Here we have 11 crystals that contain iodine. Their minimum direct gaps were computed with LDA, using Quantum ESPRESSO. For the structures, we relied on a prior relaxation with PBE+D3(BJ). Unlike the other columns, the mean atomic mass needs no calculation, since the formula fixes it.

```
crystal   structure  mean atomic mass (u)  minimum direct gap (eV)
ZrZnI6           R3                   115                     1.34
ZnHgI4        P-4m2                   129                     1.30
SbI3            R-3                   126                     1.92
ZnB2I8        P-3m1                   100                     0.40
LiAuI4       P2_1/c                   119                     0.54
CdPbI4         P2/m                   138                     2.37
HfI4           P2/c                   137                     1.97
MgHgI4        P-4m2                   122                     1.53
ZrI4           C2/c                   120                     1.66
Sb2S2IBr     Pmn2_1                    86                     1.62
CdI2           R-3m                   122                     1.89
```

The largest minimum direct gap in the table belongs to CdPbI4 (2.37 eV), the smallest to ZnB2I8 (0.40 eV). There is a clear tendency in the table for a higher mean atomic mass to come with a larger minimum direct gap. Look at ZnHgI4 and ZrI4 to see that the rule is not strict: ZnHgI4 has a higher mean atomic mass (129 u against 120 u), but a smaller minimum direct gap (1.30 eV against 1.66 eV). The same thing happens with LiAuI4 and Sb2S2IBr. Here LiAuI4 has the higher mean atomic mass, 119 u against 86 u, yet its minimum direct gap is smaller: 0.54 eV for LiAuI4 and 1.62 eV for Sb2S2IBr. With mean atomic masses of 119 u and 120 u, LiAuI4 and ZrI4 are almost alike in this respect, yet their minimum direct gaps differ clearly (0.54 eV and 1.66 eV). Averaged over the 3 crystals that contain zinc, the minimum direct gap is 1.01 eV, compared with 1.69 eV for the rest.